### Crystals of space group Imm2: mean nearest-neighbour distance, band gap and density

Listed below are 13 crystals of space group Imm2 with their mean nearest-neighbour distance, band gap and density. The values were calculated in GPAW 26.7.0 at the WC level. No calculation was needed for the mean atomic mass, which followed from the formula.

```
crystal       mean nearest-neighbour distance (Å)  band gap (eV)  mean atomic mass (u)  density (g/cm³)
SiC                                          1.74           0.16                 20.05             2.95
MgZnAl2Ga2O8                                 1.94           3.40                 29.36             4.84
B3SbP2                                       1.99           0.51                 36.02             4.48
B3SbAs2                                      2.09           0.76                 50.67             5.64
K2TaNbO6                                     2.10           1.98                 44.80             5.84
Al4GaP5                                      2.37           1.46                 33.25             2.69
SiGe                                         2.38           0.00                 50.36             3.69
Al3As2P                                      2.40           1.31                 43.63             3.28
TaNbP2                                       2.52           0.00                 83.95             8.94
GaIn2As3                                     2.52           0.00                 87.35             5.51
GaIn2Sb2As                                   2.67           0.00                102.97             5.63
GaIn2Sb3                                     2.71           0.00                110.77             5.68
GaIn2BiSb2                                   2.76           0.00                125.31             6.21
```

In most cases, a higher mean atomic mass went with a higher density. GaIn2As3 and K2TaNbO6 went against this. With a mean atomic mass of 87.35 u, GaIn2As3 exceeded K2TaNbO6, at 44.80 u, yet the density of GaIn2As3 was 5.51 g/cm³ and thus lower than the 5.84 g/cm³ of K2TaNbO6. Compared with K2TaNbO6, GaIn2As3 had heavier atoms but a larger volume per atom (26.3 Å³ against 12.7 Å³), and this made it the less dense of the two. Of the crystals in the table, 3 contain aluminium. Their density averaged 3.60 g/cm³, whereas the others averaged 5.46 g/cm³.